# Computed values of band gap and effective electron mass for crystals of space group P-42m

My calculations with GLLB-SC in GPAW 26.7.0 gave the band gap and effective electron mass of the 6 crystals of space group P-42m shown in the table. The atomic positions and cell shapes come from a relaxation that I had done before with PBEsol. The mean atomic mass in the table is not a result of my calculations. It follows directly from the formula of each crystal.

| crystal | band gap (eV) | electron mass (mₑ) | mean atomic mass (u) |
|---|---|---|---|
| Zn4TeSe2S | 2.03 | 0.1 | 72 |
| Al2GaInN4 | 3.32 | 0.2 | 37 |
| ScAlGa2N4 | 4.30 | 0.3 | 33 |
| Al2InBN4 | 3.40 | 0.3 | 29 |
| ScAl2GaN4 | 4.95 | 0.3 | 28 |
| ZrHf3O8 | 7.61 | 1.2 | 63 |

When I compared the effective electron mass with the band gap, a larger effective electron mass was most of the time linked to a larger band gap. I found the largest effective electron mass for ZrHf3O8, at 1.2 mₑ, while the smallest belongs to Zn4TeSe2S, at 0.1 mₑ.